Ionisation energy and band gap across films that contain aluminium

Here we have 12 films that contain aluminium, and the table gives their ionisation energy and band gap as we calculate them with PBE in GPAW. The structures we start from come out of an earlier relaxation with PBEsol, not with the method used here.

| crystal | crystal structure | film | ionisation energy (eV) | band gap (eV) |
|---|---|---|---|---|
| AlIn2Sb2As(11-20) | P3m1 | 6.6 Å | 4.7 | 0.19 |
| AlGa5P6(010) | Cm | 5.8 Å | 5.5 | 0.40 |
| Al2In3As2P3(010) | Cm | 6.1 Å | 5.2 | 0.52 |
| AlSb(110) | zinc blende | 19.6 Å | 4.8 | 0.62 |
| AlGaSbAs(11-20) | P3m1 | 8.3 Å | 5.0 | 1.03 |
| Al2GaInP4(010) | Cm | 9.8 Å | 5.5 | 1.04 |
| Al2Ga3Sb5(100) | Imm2 | 4.3 Å | 4.7 | 1.23 |
| Al2AsP(010) | Pmc2_1 | 6.8 Å | 5.3 | 1.41 |
| AlGa2As2P(11-20) | P3m1 | 4.0 Å | 5.5 | 1.78 |
| AlGa2InO6(100) | – | 12 Å, In at the surface | 6.6 | 2.44 |
| AlN(10-10) | wurtzite | 8.1 Å | 5.6 | 2.60 |
| AlPO4(100) | I-4 | 5.1 Å | 8.2 | 5.58 |

If we compare any two crystals, the one with the higher ionisation energy most often has the larger band gap as well. Compare AlGa5P6(010) with Al2Ga3Sb5(100). With 5.5 eV against 4.7 eV, AlGa5P6(010) has the higher ionisation energy, yet its band gap of 0.40 eV comes out smaller than the 1.23 eV we find for Al2Ga3Sb5(100). Compare AlGa5P6(010) and AlN(10-10). Their ionisation energy is nearly equal (5.5 eV and 5.6 eV), while their band gap is clearly apart (0.40 eV and 2.60 eV).